Calculated Poisson's ratio and lattice parameter c, crystals of space group P-42m

The table lists the Poisson's ratio and lattice parameter c of 15 crystals of space group P-42m. All values were calculated with PBEsol in VASP.

```
crystal     Poisson's ratio  c (Å)
Ag2HgI4               0.328  6.284
Li2HgI4               0.317  6.188
Hg4TeSe2S             0.381  6.160
AlGaIn2As4            0.279  5.893
Li2NbAgS4             0.272  5.807
AlGa2InAs4            0.266  5.787
Si5GeSn2              0.239  5.765
Al4SbAs2P             0.273  5.746
Ga4SbAs2P             0.247  5.715
Ga4SbAsP2             0.247  5.670
ZnIn2Se4              0.276  5.634
Ga4AsPN2              0.275  5.014
AlGaIn2N4             0.298  4.748
YAl2GaN4              0.341  4.678
ScGaB2N4              0.344  4.457
```

The table showed no evident trend linking the lattice parameter c to the Poisson's ratio. Averaged over the 3 crystals that contain mercury, the Poisson's ratio was 0.342. For the remaining crystals the mean was 0.280.